For 9 crystals of space group P6/mmm, the Fermi velocity and density of states near the Fermi level were calculated in Elk 10.4.9 at the PBE level and are listed in the table. Before these calculations, all structures had been relaxed with r2SCAN. Unlike the other columns, the mean atomic mass needs no calculation and follows from the formula.

```
crystal	mean atomic mass (u)	mean Fermi velocity (×10⁵ m/s)	DOS within 0.2 eV of the Fermi level (states/eV per atom)
LaCu2	89	5.324	0.63
BaSi2	64	5.591	0.61
BaSb2	127	4.526	0.58
Al2Mo	50	3.955	0.55
MoB2	39	6.435	0.50
ScP2	36	8.104	0.47
ScC2	23	6.304	0.35
ScB2	22	5.951	0.31
BaC2	54	7.948	0.26
```

Crystals with a higher Fermi velocity mostly have a lower density of states near the Fermi level. LaCu2 goes against this tendency. Its Fermi velocity is higher than that of Al2Mo (5.324 ×10⁵ m/s against 3.955 ×10⁵ m/s), yet its density of states near the Fermi level is higher (0.63 states/eV per atom against 0.55 states/eV per atom).

MoB2 and ScB2 also go against the trend: MoB2 has the higher Fermi velocity (6.435 ×10⁵ m/s against 5.951 ×10⁵ m/s), yet its density of states near the Fermi level is higher than that of ScB2 (0.50 states/eV per atom against 0.31 states/eV per atom). With a Fermi velocity of 8.104 ×10⁵ m/s for ScP2 and 7.948 ×10⁵ m/s for BaC2, the two are close in Fermi velocity, yet their densities of states near the Fermi level differ clearly: 0.47 states/eV per atom against 0.26 states/eV per atom. Of all entries, ScP2 reaches the highest Fermi velocity with 8.104 ×10⁵ m/s, while Al2Mo stays at 3.955 ×10⁵ m/s, the lowest value listed.